Band gaps of crystals that contain carbon

For 9 crystals that contain carbon, the band gaps are given in the following table. The values were obtained from calculations with PBEsol0 in VASP. For the relaxation of the crystal structures, which was done before these calculations, PBE had been used. The mean atomic mass in the table is not a result of the calculations. It follows directly from the formula.

```
crystal       structure  mean atomic mass (u)  band gap (eV)
SiCO4                C2                  17.3           8.78
Si2SnCO8             C2                  26.2           5.45
SnC2O6             C222                  26.5           4.72
Si5SnC6              R3                  27.6           3.90
TiSi4C5            Imm2                  22.0           2.77
HfTiSi8C10           Cm                  28.6           2.50
HfSi4C5            Imm2                  35.1           2.26
Sc2GaInCd2C4      I-42m                  54.7           1.71
ScInCdC2          P-4m2                  59.2           1.63
```

For SiCO4, the band gap is largest in the table, at 8.78 eV. For ScInCdC2, it is smallest, at 1.63 eV. In general, the band gap tends to be smaller where the mean atomic mass is higher. This is a tendency, not a strict rule. An exception to this tendency is formed by SnC2O6 and TiSi4C5. The mean atomic mass of SnC2O6 is higher (26.5 u against 22.0 u), yet its band gap (4.72 eV) is larger than that of TiSi4C5 (2.77 eV). For the 3 crystals that contain oxygen, the band gap averages 6.32 eV. The remaining crystals average 2.46 eV. Calculations of this kind do not show whether all of these crystals can be made. Some of them exist only on paper.